For 6 crystals that contain holmium, the maximum atomic spin moment, density and volume per atom below were calculated with r2SCAN using the unnamed plane-wave code. The mean atomic mass is taken from the formula, not from any calculation.

<table>
<tr><th>crystal</th><th>max. spin moment of an atom (μB)</th><th>mean atomic mass (u)</th><th>density (g/cm³)</th><th>volume per atom (Å³)</th></tr>
<tr><td>HoB2 (P6/mmm)</td><td>3.96</td><td>62</td><td>8.72</td><td>11.842</td></tr>
<tr><td>LaHo3N4 (Pm-3m)</td><td>3.95</td><td>86</td><td>9.23</td><td>15.503</td></tr>
<tr><td>Ho3YN4 (Pm-3m)</td><td>3.94</td><td>80</td><td>9.23</td><td>14.393</td></tr>
<tr><td>HoOs2Sn2 (I4/mmm)</td><td>3.75</td><td>157</td><td>12.07</td><td>21.535</td></tr>
<tr><td>HoNiSb (half-Heusler)</td><td>3.73</td><td>115</td><td>9.03</td><td>21.162</td></tr>
<tr><td>HoRu2Ge2 (I4/mmm)</td><td>3.63</td><td>102</td><td>9.57</td><td>17.788</td></tr>
</table>

- The maximum atomic spin moment ranges from 3.63 μB for HoRu2Ge2 to 3.96 μB for HoB2.
- The volume per atom mostly falls as the maximum atomic spin moment rises, being smaller in crystals whose maximum atomic spin moment is larger.
- HoOs2Sn2 and HoRu2Ge2 run against the tendency. HoOs2Sn2 has the larger maximum atomic spin moment, 3.75 μB against 3.63 μB, yet the larger volume per atom, 21.535 Å³ against 17.788 Å³.